Computed density of states near the Fermi level and density for crystals of two elements

For 14 crystals of two elements, we calculated the density of states near the Fermi level and density. The calculations used AM05 and were carried out in VASP 6.6.1. No calculation was needed for the mean atomic mass. The chemical formula fixes it.

| crystal | structure | DOS within 0.2 eV of the Fermi level (states/eV per atom) | mean atomic mass (u) | density (g/cm³) |
|---|---|---|---|---|
| AlB2 | P6/mmm | 0.123 | 16.20 | 3.2 |
| Li5Y | P6/mmm | 0.842 | 20.60 | 1.6 |
| TiAl2 | Cmmm | 0.438 | 33.94 | 3.6 |
| Ti2N | I4_1/amd | 0.414 | 36.58 | 4.9 |
| Zn3P2 | Pn-3m | 0.122 | 51.62 | 4.8 |
| NiCu | P2/m | 0.981 | 61.12 | 9.4 |
| AlGa4 | P4/nbm | 0.396 | 61.17 | 5.6 |
| NiGe | P6/mmm | 0.619 | 65.66 | 8.0 |
| Cd2C | antifluorite | 0.121 | 78.94 | 8.1 |
| Pd2Si | P6_3/mmc | 0.451 | 80.31 | 9.7 |
| HfN | NiAs type | 0.377 | 96.25 | 13.6 |
| In2Ag | I4/mcm | 0.399 | 112.50 | 8.6 |
| GePb | zinc blende | 0.174 | 139.91 | 7.2 |
| In2Au | CdI2 type | 0.348 | 142.20 | 10.5 |

For this set of crystals, the density of states near the Fermi level does not track the mean atomic mass. The density of states near the Fermi level spans a range from 0.121 states/eV per atom for Cd2C to 0.981 states/eV per atom for NiCu.